Calculated density, shear modulus and mean nearest-neighbour distance of crystals of two elements

The table below lists the density, shear modulus and mean nearest-neighbour distance of 9 crystals of two elements, calculated with r2SCAN+D3(BJ) in the unnamed plane-wave code.

```
crystal,structure,density (g/cm³),shear modulus (GPa),mean nearest-neighbour distance (Å)
As2Te3,R-3m,6.3,23.41,2.85
ThSe3,P2_1/m,6.7,16.61,2.67
NbS2,Cmcm,4.4,24.87,2.47
ThS3,P2_1/m,5.3,18.56,2.47
GaSe,P-6m2,5.0,19.66,2.44
PtS2,Pa-3,8.7,54.45,2.40
ZnS,P6_222,4.6,45.12,2.36
NiS2,P6_3mc,4.2,28.60,2.25
TiO2,I4_1/amd,3.9,62.32,1.93
```

At 62.32 GPa, TiO2 has the highest shear modulus in the table, and ThSe3, at 16.61 GPa, has the lowest. Across the table, the shear modulus is usually lower where the mean nearest-neighbour distance is larger. Compared with ThS3, As2Te3 has a larger mean nearest-neighbour distance (2.85 Å versus 2.47 Å) but a higher shear modulus (23.41 GPa versus 18.56 GPa), contrary to the general pattern.